**Results for crystals that contain zirconium: calculated mean nearest-neighbour distance, formation energy and density**

The table below lists the mean nearest-neighbour distance, formation energy and density of 18 crystals that contain zirconium, calculated with r2SCAN in the unnamed plane-wave code.

| crystal | mean nearest-neighbour distance (Å) | formation energy (eV/atom) | density (g/cm³) |
|---|---|---|---|
| NaLaZr2O6 (Fm-3m) | 2.23 | −3.3327 | 5.23 |
| ZrTiPb2O6 (Amm2) | 2.03 | −2.6158 | 7.84 |
| ZrTiSn2O6 (R3m) | 2.00 | −2.5433 | 5.77 |
| ZrHfTiN3 (P3m1) | 2.21 | −1.8992 | 8.98 |
| ZrHfCN (Pm) | 2.28 | −1.5742 | 9.97 |
| Zr4Hf2C3N3 (Cm) | 2.29 | −1.5697 | 8.93 |
| ZrTiMoN3 (Imm2) | 2.14 | −1.3657 | 7.28 |
| Zr2Ge2SeO (P4mm) | 2.56 | −1.2967 | 6.82 |
| Zr2TeSe (Amm2) | 2.79 | −1.1718 | 7.30 |
| Zr2TiZn3N6 (P31m) | 2.01 | −1.0819 | 6.01 |
| ZrTi2WC4 (I-4m2) | 2.19 | −0.7685 | 8.02 |
| ZrTiCo2Sb2 (P-4m2) | 2.57 | −0.7067 | 7.83 |
| Zr3MoSi2 (Fmm2) | 2.69 | −0.6742 | 6.61 |
| ZrTa3Si2 (Fmm2) | 2.63 | −0.6326 | 11.43 |
| ZrHf3Si8 (Cm) | 2.56 | −0.5882 | 7.22 |
| ZrCoGe2 (P4/nmm) | 2.54 | −0.5122 | 7.66 |
| Zr4WSi5 (R-3m) | 2.64 | −0.4961 | 6.09 |
| LiZrNbCu (Pmm2) | 2.63 | 0.2233 | 6.45 |

Within this set, the formation energy offers no reliable guide to the density. Taking separately the 3 crystals that contain carbon, one finds a mean density of 8.97 g/cm³ for them and of 7.23 g/cm³ for the rest.